For 10 crystals of space group P3m1 that contain antimony I have computed the elastic constant C33 and density of states near the Fermi level with PBEsol, using VASP. The results are collected in the table below. I have included the mean atomic mass for reference. It is taken from the formula, not computed.

```
crystal,mean atomic mass (u),C33 (GPa),DOS within 0.2 eV of the Fermi level (states/eV per atom)
InAuSb2,138.8,94.3,0.5
InBSb2,92.3,133.8,0.3
GaB2Sb3,76.1,176.0,0.1
GaIn2SbP2,80.5,117.8,0.1
AlIn2Sb2P,88.5,100.5,0.1
AlIn2SbP2,73.4,115.9,0.1
In3Sb2P,103.2,90.6,0.1
AlGa2Sb2P,73.5,123.0,0.0
AlIn2Sb2As,95.8,93.4,0.0
Ga3SbAsP,72.8,137.5,0.0
```

On the whole, crystals with a higher elastic constant C33 have a lower mean atomic mass, although there are exceptions. A counterexample: InBSb2 (elastic constant C33 133.8 GPa, mean atomic mass 92.3 u) and AlIn2SbP2 (elastic constant C33 115.9 GPa, mean atomic mass 73.4 u). The elastic constant C33 of InBSb2 is higher, yet its mean atomic mass is higher. I have separated the 7 crystals that contain indium from the rest. Their mean elastic constant C33 is 106.6 GPa, against 145.5 GPa for the others. Similar elastic constants C33 do not imply similar mean atomic masses, as InAuSb2 and AlIn2Sb2As show: 94.3 GPa and 93.4 GPa in elastic constant C33, but 138.8 u and 95.8 u in mean atomic mass. The elastic constant C33 ranges from 90.6 GPa for In3Sb2P to 176.0 GPa for GaB2Sb3.